The table lists the maximum zone-centre phonon frequency without LO shift and density of 13 crystals of space group Pm, calculated with MACE-MPA-0+D3(BJ) in MACE. The column of mean atomic mass is derived from the formula and is not a result of the calculations.

| crystal | max. phonon at Γ, no LO shift (cm⁻¹) | mean atomic mass (u) | density (g/cm³) |
|---|---|---|---|
| LiScNbAlO6 | 876 | 26.8 | 3.6 |
| Zn5Ge3O8 | 628 | 42.0 | 5.1 |
| Y2AlGaIn2N6 | 559 | 49.0 | 6.8 |
| Ta3SbO10 | 920 | 58.9 | 6.9 |
| ZrTi2Pb3O9 | 824 | 63.5 | 7.8 |
| ZrHfPb2O6 | 726 | 78.0 | 8.8 |
| Hf2TiPb3O9 | 759 | 78.0 | 9.3 |
| WMoSe2S2 | 412 | 83.6 | 7.3 |
| GaIn3Se4 | 252 | 91.3 | 5.3 |
| Sc3SbTe4Se2 | 236 | 92.5 | 5.6 |
| Bi2Sb2Te3Se3 | 180 | 128.1 | 7.1 |
| Bi2Sb2Te5S | 210 | 133.2 | 7.0 |
| Bi4Te3Se3 | 174 | 145.6 | 7.9 |

The highest maximum zone-centre phonon frequency without LO shift belongs to Ta3SbO10 (920 cm⁻¹), the lowest maximum zone-centre phonon frequency without LO shift to Bi4Te3Se3 (174 cm⁻¹). A higher maximum zone-centre phonon frequency without LO shift generally goes with a lower mean atomic mass. Compare ZrTi2Pb3O9 with Zn5Ge3O8: the maximum zone-centre phonon frequency without LO shift is 824 cm⁻¹ and 628 cm⁻¹, so ZrTi2Pb3O9 has the higher maximum zone-centre phonon frequency without LO shift. The mean atomic mass of ZrTi2Pb3O9 (63.5 u) is nevertheless higher than that of Zn5Ge3O8 (42.0 u). The 6 crystals that contain oxygen have a mean maximum zone-centre phonon frequency without LO shift of 789 cm⁻¹. The others have a mean of 289 cm⁻¹.